# Survey of defect formation energy, gap between filled and empty levels and maximum atomic spin moment across fluorine interstitials

The table below gives the defect formation energy, gap between filled and empty levels and maximum atomic spin moment of 11 fluorine interstitials, calculated with PBE in the unnamed plane-wave code.

| crystal | crystal structure | defect | defect formation energy (eV) | gap between filled and empty levels (eV) | max. spin moment of an atom (μB) |
|---|---|---|---|---|---|
| LiF | rock salt | F interstitial, cell of 33 atoms | 7.74 | 1.295 | 0.4 |
| BaLiF3 | cubic perovskite | F interstitial, cell of 41 atoms | 1.30 | 0.816 | 0.4 |
| MgZn3O4 | Pm-3m | F interstitial, cell of 33 atoms | 1.42 | 0.800 | 0.4 |
| TiSn3O8 | C222 | F interstitial, cell of 37 atoms | 0.32 | 0.797 | 0.6 |
| ZnF2 | P4_2/mnm | F interstitial, cell of 25 atoms | 1.30 | 0.689 | 0.4 |
| Si2GeO6 | C2 | F interstitial, cell of 37 atoms | 0.51 | 0.489 | 0.4 |
| ZrHf2N4 | Pm | F interstitial, cell of 29 atoms | -1.92 | 0.272 | 0.4 |
| CsRbNi2Cl6 | P-6m2 | F interstitial, cell of 31 atoms | -0.76 | 0.073 | 1.5 |
| CrAgSe2 | R3m | F interstitial, +1% biaxial strain in the (0001) plane, cell of 29 atoms | -1.44 | 0.000 | 2.8 |
| RbNaH2O2 | Pm | F interstitial, +1% biaxial strain in the (001) plane, cell of 37 atoms | -2.04 | 0.000 | 0.1 |
| Al2O3 | C2/m | F interstitial, cell of 31 atoms | 1.12 | 0.000 | 0.2 |

- Among the crystals that contain fluorine, 3 in all, the mean gap between filled and empty levels comes to 0.933 eV, whereas the other entries give a mean of 0.304 eV.
- As a rule, though not without exceptions, the crystals with a larger gap between filled and empty levels are also those with a higher defect formation energy.
- An exception is the F interstitial in ZrHf2N4 compared with the F interstitial in Al2O3: although the gap between filled and empty levels of the F interstitial in ZrHf2N4 is larger (0.272 eV against 0.000 eV), its defect formation energy is lower (-1.92 eV against 1.12 eV).

Defect energies are given for neutral defects, with atoms exchanged with the pure elements.